# Computed longitudinal speed of sound and static permittivity of crystals that contain lutetium

The longitudinal speed of sound and static permittivity shown in the table for 14 crystals that contain lutetium are not measured but computed, using PBEsol as implemented in the unnamed code. Calculations like these leave open whether every crystal listed here can be made. Some of them exist only on paper.

```
crystal    structure  longitudinal speed of sound (km/s)  static relative permittivity
Lu2Si2O7      P2_1/m                                 5.7                         10.04
RbLuAsI          R3m                                 2.9                         11.72
LuScAs2O8      I-4m2                                 6.5                         12.17
LaLuO3         P-6m2                                 5.2                         14.25
Lu2O3           R-3c                                 5.1                         15.25
LuScV2O8       I-4m2                                 6.6                         15.76
Lu3Si5N9O       Pbcm                                 7.1                         17.88
Lu4SO5            C2                                 4.4                         18.04
Lu4S5O            C2                                 4.3                         18.70
LaLuSe3         Pnma                                 3.8                         21.11
Lu3NbO7         Pnma                                 5.4                         25.72
LuTaO4        Cmc2_1                                 4.7                         26.06
LuYAl2O6        Imm2                                 7.0                         29.80
LuY2ScO6          Cm                                 5.4                         31.33
```

Of all the crystals in the table, Lu3Si5N9O has the highest longitudinal speed of sound, at 7.1 km/s, whereas RbLuAsI has the lowest longitudinal speed of sound, at 2.9 km/s. Comparing the longitudinal speed of sound with the static permittivity across the table, we find no consistent pattern connecting them. Grouping the table in two, the 3 crystals that contain scandium reach a mean longitudinal speed of sound of 6.2 km/s, and the other crystals one of 5.1 km/s.